# Table of Fermi velocity, formation energy and volume per atom for crystals that contain niobium

The table below lists the Fermi velocity, formation energy and volume per atom of 8 crystals that contain niobium, as I calculated them with PBEsol in GPAW.

```
crystal	mean Fermi velocity (×10⁵ m/s)	formation energy (eV/atom)	volume per atom (Å³)
NbTeF2 (P4/mmm)	4.699	-1.765	21.86
YNbPt2 (Amm2)	3.076	-0.735	18.80
TaNbGe (P3m1)	4.291	0.014	17.77
NbAs (rock salt)	5.521	-0.288	17.69
TiNbSi2 (R-3m)	3.584	-0.389	16.26
NbAlAgRu (I-4m2)	3.190	-0.007	15.47
TiNbCu2 (P4mm)	3.518	-0.013	14.32
NbNi (WC type)	4.031	0.059	14.06
```

Of the crystals listed, NbTeF2 has the largest volume per atom (21.86 Å³) and NbNi the smallest volume per atom (14.06 Å³). Crystals with a larger volume per atom mostly have a lower formation energy. I note TaNbGe and TiNbSi2 as one departure from the rule. The volume per atom of TaNbGe (17.77 Å³) is larger than that of TiNbSi2 (16.26 Å³), and still its formation energy, 0.014 eV/atom, is higher than -0.389 eV/atom.